### Young's modulus, Poisson's ratio and Debye temperature of crystals of two elements: calculated values

In the table that follows, 14 crystals of two elements are listed together with their Young's modulus, Poisson's ratio and Debye temperature. These values were not measured but calculated, with PET-OMat-S in UPET.

```
crystal,Young's modulus (GPa),Poisson's ratio,elastic Debye temperature (K)
Si7Ge3 (R3m),137,0.205,496.9
YGa2 (P6/mmm),118,0.206,340.4
MgSe (rock salt),103,0.227,382.9
AlP (rock salt),136,0.263,557.2
Co3W (Cu3Au type),330,0.285,462.2
CoPt (NiAs type),248,0.294,345.7
TiCo5 (R32),187,0.317,432.8
Co3Pb2 (R-3m),69,0.328,194.7
Ni3Pd (P-6m2),170,0.350,372.0
ThCo2 (P6/mmm),83,0.364,215.3
Cu3Se2 (P4mm),51,0.384,214.3
Ag2F (CdI2 type),53,0.389,203.0
ScCr2 (P6_3/mmc),84,0.393,319.6
PtPb2 (I4/mcm),36,0.407,111.7
```

Among the crystals of the table, PtPb2 had the highest Poisson's ratio, at 0.407, and Si7Ge3 the lowest, at 0.205. Crystals with a higher Poisson's ratio tended to have a lower Debye temperature. This did not hold for TiCo5 and YGa2. The Poisson's ratio of TiCo5 was higher (0.317 against 0.206), while its Debye temperature was higher (432.8 K against 340.4 K). ScCr2 and Co3Pb2 also ran against the tendency. ScCr2 had the higher Poisson's ratio, 0.393 against 0.328, but its Debye temperature was higher, 319.6 K compared with 194.7 K.